For 9 crystals that contain tantalum, the effective hole mass, electronic permittivity and Poisson's ratio were calculated with LDA in VASP and collected in the table below.

| crystal | structure | hole mass (mₑ) | electronic relative permittivity | Poisson's ratio |
|---|---|---|---|---|
| NaTaO2 | P6_3/mmc | 0.6 | 7.3 | 0.221 |
| LiTaO2 | P6_3/mmc | 0.6 | 7.7 | 0.228 |
| ScTaO4 | I-4m2 | 1.6 | 4.8 | 0.363 |
| TaNbB2O8 | I-4m2 | 1.8 | 5.5 | 0.266 |
| TaSbO5 | Pm | 2.0 | 4.6 | 0.336 |
| YTaSi2O8 | I-4m2 | 2.4 | 4.2 | 0.306 |
| ScTaSi2O8 | I-4m2 | 2.4 | 4.4 | 0.298 |
| LuTaO4 | I-4m2 | 2.9 | 4.5 | 0.385 |
| YTaO4 | I-4m2 | 2.9 | 4.5 | 0.422 |

No crystal in the table exceeded YTaO4 in Poisson's ratio, which came to 0.422, and none fell below NaTaO2, at 0.221. Crystals with a larger effective hole mass tended to have a higher Poisson's ratio as well. An exception was ScTaSi2O8: its effective hole mass of 2.4 mₑ was larger than the 1.6 mₑ of ScTaO4, yet its Poisson's ratio, 0.298, was lower than that of ScTaO4, 0.363.

Calculations of this kind did not show whether all of these crystals can be made, and some of them exist only on paper.